Computed band gaps across crystals that contain magnesium

We report the band gaps of 10 crystals that contain magnesium. The values were obtained from optB88-vdW calculations in CP2K. Before these calculations, the structures were relaxed with PBEsol, which is a different method. The mean atomic mass in the table is not a result of the calculations. It follows directly from the chemical formula.

```
crystal,band gap (eV),mean atomic mass (u)
Mg4Ag3AuSb4 (P-43m),0.000,92.07
LiMgPt4 (P-6),0.000,135.26
NaMgPt4 (P-6),0.000,137.94
Mg2AgAuSb2 (P-4m2),0.000,99.50
Mg2ZnGeS4 (P4mm),0.000,39.36
MgCd3O4 (Amm2),0.328,53.19
MgZn3O4 (Cm),1.335,35.56
MgAg2SiS4 (I-42m),1.454,49.55
MgSiN2 (R3m),1.528,20.10
Mg2SiGeN4 (Pc),3.507,25.67
```

The 3 crystals that contain silicon have a mean band gap of 2.163 eV, compared with 0.238 eV for the others. In most cases, the crystals with the larger band gap have the lower mean atomic mass. A departure from this pattern appears for MgCd3O4 and Mg2ZnGeS4. The band gap is larger for MgCd3O4 (0.328 eV) than for Mg2ZnGeS4 (0.000 eV), yet the mean atomic mass is higher for MgCd3O4 (53.19 u) than for Mg2ZnGeS4 (39.36 u).